The following Fermi velocity and density of states near the Fermi level values were obtained from GPAW calculations with r2SCAN. The set comprised 7 crystals of the NiAs type. Before these calculations, all structures were relaxed with PBEsol.

| crystal | mean Fermi velocity (×10⁵ m/s) | DOS within 0.2 eV of the Fermi level (states/eV per atom) |
|---|---|---|
| CuSn | 11.945 | 0.31 |
| GaP | 7.508 | 0.33 |
| TiSe | 2.539 | 0.53 |
| TiTe | 2.159 | 0.60 |
| NiSb | 6.623 | 0.44 |
| TiS | 2.826 | 0.55 |
| GaSb | 9.945 | 0.54 |

- TiTe came out with the highest density of states near the Fermi level, 0.60 states/eV per atom. At the other end, CuSn gave 0.31 states/eV per atom.
- Crystals with a higher Fermi velocity generally had a lower density of states near the Fermi level.
- Against the tendency, GaSb shows a higher Fermi velocity than NiSb (9.945 ×10⁵ m/s vs. 6.623 ×10⁵ m/s), while its density of states near the Fermi level is higher (0.54 states/eV per atom vs. 0.44 states/eV per atom).
- For TiS 0.55 states/eV per atom, TiSe 0.53 states/eV per atom, TiTe 0.60 states/eV per atom, with one element moving down its group, the density of states near the Fermi level followed no consistent trend.